Calculations with PET-OMAD-S in UPET give the Young's modulus, elastic constant C44, elastic constant C12 and density listed below for 9 crystals of space group P4/mmm.

```
crystal   Young's modulus (GPa)  C44 (GPa)  C12 (GPa)  density (g/cm³)
La6MgZn                      32         13         30              6.4
La6MgSi                      36         16         35              6.2
Al7Sn                        55         27         54              3.6
LaMg4Si3                     81         32         33              3.2
ZnNiAu2                     136         71        129             15.0
Ti2PtW                      189         71        136             12.9
Co2IrSi3                    150         79        194              9.7
Cu2AgPd                     132         83        116             10.5
TiRu2Mo                     275        117        129             10.1
```

The density is highest for ZnNiAu2, at 15.0 g/cm³, and lowest for LaMg4Si3, at 3.2 g/cm³. The table shows a tendency for the density to be higher in crystals whose elastic constant C12 is higher. An exception is found in Co2IrSi3 and ZnNiAu2: although the elastic constant C12 of Co2IrSi3 is higher (194 GPa against 129 GPa), its density is lower than that of ZnNiAu2 (9.7 g/cm³ against 15.0 g/cm³). Among the crystals listed, 3 contain lanthanum. Their mean density is 5.3 g/cm³, compared with 10.3 g/cm³ for the rest.